We calculate the density and band gap of 7 crystals of space group Pm with r2SCAN, using VASP 6.6.1, and collect the results in the table below. The column for the mean atomic mass follows from each formula and needs no calculation.

| crystal | density (g/cm³) | mean atomic mass (u) | band gap (eV) |
|---|---|---|---|
| Pt7IrSi8 | 12.373 | 111 | 0.000 |
| Fe3CoNi6Pt2 | 11.350 | 81 | 0.000 |
| TiCo2PtSi4 | 7.301 | 59 | 0.000 |
| HfSiGe2O8 | 6.847 | 40 | 2.530 |
| Bi4Se4IBr3 | 6.420 | 127 | 1.752 |
| TiSi2GeO8 | 4.773 | 25 | 1.790 |
| Ti3GeO8 | 3.088 | 29 | 3.365 |

- The mean band gap is 0.000 eV among the 3 crystals that contain platinum and 2.359 eV among the others.
- Sorting by band gap, we find that the density mostly falls as the band gap rises.
- A case that does not fit is the comparison of HfSiGe2O8 (band gap 2.530 eV, density 6.847 g/cm³) with Bi4Se4IBr3 (band gap 1.752 eV, density 6.420 g/cm³), where the larger band gap is accompanied by a higher density.